Crystals that contain oxygen: maximum instantaneous d-shell moment and band gap

I calculated the maximum instantaneous d-shell moment and band gap of 12 crystals that contain oxygen with PBEsol+DMFT in w2dynamics 1.1.5 on the bands of Quantum ESPRESSO 7.5, and the results are in the table below. These values were computed on structures that had already been relaxed with r2SCAN+D3(BJ). The calculations assume a paramagnet at 600 K.

| crystal | max. instantaneous moment of a d shell (μB) | band gap (eV) |
|---|---|---|
| Nb2SO3 (Pm) | 1.55 | 0.00 |
| NbO2 (Cm) | 1.48 | 0.00 |
| NbSO (Pm) | 1.59 | 0.00 |
| Nb2S3O (Pm) | 1.65 | 0.00 |
| NbO2 (R3m) | 1.49 | 0.00 |
| NiO2 (P6_3mc) | 1.20 | 1.06 |
| PdO2 (CdI2 type) | 1.12 | 1.48 |
| CuSnO3 (Pmma) | 0.97 | 2.09 |
| V2O5 (P2_1/m) | 1.46 | 2.38 |
| CuGeO3 (Pmma) | 0.94 | 3.40 |
| HfTiO6 (Pm) | 1.16 | 3.43 |
| CuSiO3 (Pmma) | 0.94 | 3.70 |

If you separate the 3 crystals that contain copper from the others, the mean maximum instantaneous d-shell moment comes to 0.95 μB for them and 1.41 μB for the rest. Looking down the columns, the crystals with the larger band gap usually have the smaller maximum instantaneous d-shell moment.

Compare V2O5 and PdO2: the band gap is larger for V2O5 (2.38 eV, against 1.48 eV), but the maximum instantaneous d-shell moment is larger (1.46 μB, against 1.12 μB). Of HfTiO6 and CuSnO3, HfTiO6 has the larger band gap, 3.43 eV to 2.09 eV, and still its maximum instantaneous d-shell moment (1.16 μB) is larger than that of CuSnO3 (0.97 μB). So this pair breaks the tendency too.